**Calculated mean nearest-neighbour distance and density of states near the Fermi level for crystals that contain carbon**

The table below lists the mean nearest-neighbour distance and density of states near the Fermi level of 16 crystals that contain carbon. All values were calculated with PBEsol in VASP.

```
crystal,mean nearest-neighbour distance (Å),DOS within 0.2 eV of the Fermi level (states/eV per atom)
Hf2Nb3CN4 (Immm),2.2022,0.394
Hf2SiC3 (Cm),1.8621,0.344
Hf4In2CN (P-3m1),2.4443,0.349
V6CN2 (P-31m),1.9760,0.534
Ge7C (P3m1),2.2800,0.144
Sc3FeC4 (Immm),1.8599,0.382
NbGe2Pb2C (P3m1),2.4824,0.494
ZrNb3C2N2 (Pm),2.2165,0.550
Ta3AlC4 (C2/m),2.1757,0.248
CO2 (fluorite),1.9163,0.632
Ta3C2 (P-3m1),2.1670,0.531
Ge2PbC (R3m),2.1786,0.113
Hf2VCN2 (I4mm),2.1292,0.538
Mg2Cu2CO (R3m),2.1487,0.213
Cr4MoAs4C (P3m1),2.3319,0.696
ZrTi2CrC4 (C2/m),2.1340,0.443
```

The density of states near the Fermi level and the mean nearest-neighbour distance show no clear connection in these results. Looking only at the density of states near the Fermi level, we could hardly tell Hf2SiC3 (0.344 states/eV per atom) from Hf4In2CN (0.349 states/eV per atom). Their mean nearest-neighbour distance, however, is clearly different, with 1.8621 Å for Hf2SiC3 and 2.4443 Å for Hf4In2CN. The mean nearest-neighbour distance spans a range from 1.8599 Å for Sc3FeC4 up to 2.4824 Å for NbGe2Pb2C. These are the smallest and largest values in the table.